Below are density, bulk modulus and volume per atom for 19 crystals of three elements. All numbers come from our own MACE-MPA-0 calculations in MACE.

```
crystal	density (g/cm³)	bulk modulus (GPa)	volume per atom (Å³)
Ni8CN (Fm-3m)	8.1	211.1	10.179
Al2CoNi3 (P4mm)	6.9	156.6	11.603
TaAlCo6 (P-6m2)	9.8	196.7	11.858
AlCo4Ge3 (R3)	8.1	171.7	12.260
YSc2N3 (Immm)	4.8	188.1	12.696
MgZrN2 (P3m1)	4.6	150.7	13.076
GeCO4 (Cc)	3.1	43.8	13.108
Cd2SnO4 (Pbam)	7.3	135.6	13.202
Nb6CN2 (P-31m)	8.0	252.4	13.854
PbTiO3 (P4mm)	7.0	73.7	14.435
ZnAg2O2 (P2_1/c)	6.9	74.1	15.053
Ga2PdPt5 (I4/mmm)	16.6	197.0	15.308
Ga12Co3Ir (Amm2)	7.7	102.0	16.248
Ni4Te3Se (P-3m1)	8.0	99.2	17.983
Mg2CdAu (Heusler)	7.7	57.9	19.210
LaAl3Ag2 (P6/mmm)	6.0	84.0	20.049
Zn2TeSe (R-3m)	6.5	58.6	21.479
Mg14InSb (P-6m2)	2.6	39.5	22.928
Mg5Te4Se (R3m)	3.6	39.1	32.732
```

The density spans from 2.6 g/cm³ for Mg14InSb to 16.6 g/cm³ for Ga2PdPt5. The table shows the bulk modulus mostly following the density: higher density, higher bulk modulus.

Not every pair follows the pattern. For Mg2CdAu and MgZrN2, the densities are 7.7 g/cm³ and 4.6 g/cm³, so Mg2CdAu has the higher density, yet the bulk moduli are 57.9 GPa and 150.7 GPa, and the bulk modulus of Mg2CdAu is the lower one. One more counterexample comes from Ni4Te3Se and YSc2N3. For density, we get 8.0 g/cm³ for Ni4Te3Se and 4.8 g/cm³ for YSc2N3. For bulk modulus, we get 99.2 GPa for Ni4Te3Se and 188.1 GPa for YSc2N3. So Ni4Te3Se has the higher density but the lower bulk modulus.